Using AM05 in ABINIT, we calculated the minimum direct gaps of 11 crystals of two elements, and the results are listed below. The structures used here had been relaxed beforehand with a different method, PBE. The column for mean atomic mass is taken from the formula of each crystal, not from the calculations.

```
crystal     structure  mean atomic mass (u)  minimum direct gap (eV)
GaN          wurtzite                    42                    1.739
HfO2         I4_1/amd                    70                    4.648
ScN          P6_3/mmc                    29                    1.118
Na2Te    antifluorite                    58                    2.080
Si3N4           I-43d                    20                    4.132
Si9C              I-4                    26                    1.058
GeO2           rutile                    35                    1.145
SiO2           P6_222                    20                    5.822
SiC              P3m1                    20                    2.828
Si9Ge             I-4                    33                    1.199
Cs2Te    antifluorite                   131                    2.315
```

For minimum direct gap, the extremes are SiO2 (5.822 eV), with the largest value, and Si9C (1.058 eV), with the smallest value. No clear pattern connects minimum direct gap with mean atomic mass across the table. On average, the minimum direct gap is 3.872 eV for the 3 crystals that contain oxygen, and 2.059 eV for the others.